The table lists the distance to the site's neighbours and change in volume per atom of 10 point defects in crystals that contain silicon, which we calculate with MACE-MPA-0 in MACE 0.3.16.

| crystal | crystal structure | defect | mean distance to neighbours (Å) | change in volume (%) |
|---|---|---|---|---|
| Si5Ge3Sn6 | Cm | Al-doped, cell of 28 atoms | 2.66 | -1.1 |
| LuScSi2O7 | C2 | N-doped, cell of 33 atoms | 1.68 | 0.6 |
| Ti3Co3Si2Ge | P-6 | Ga-doped, cell of 27 atoms | 2.55 | 0.6 |
| V6Ni16Si7 | Fm-3m | Zn-doped, cell of 29 atoms | 2.29 | 0.8 |
| SiO2 | P4_2/mnm | B-doped, cell of 24 atoms | 1.94 | 1.4 |
| ZrHfSi2O8 | I-4m2 | 25% Al | 1.76 | 1.7 |
| Si2GeC3 | P3m1 | 25% Al | 2.00 | 2.2 |
| HfSiO4 | I4_1/amd | 16.7% Na | 2.37 | 2.5 |
| Mg2SiO4 | spinel | Sb-doped, cell of 56 atoms | 2.30 | 2.8 |
| Si2GeO6 | C2 | 16.7% H | 2.00 | 23.5 |

The largest value of the distance to the site's neighbours belongs to Al-doped Si5Ge3Sn6 (2.66 Å) and the smallest to N-doped LuScSi2O7 (1.68 Å). Comparing the change in volume per atom with the distance to the site's neighbours, we see no consistent pattern.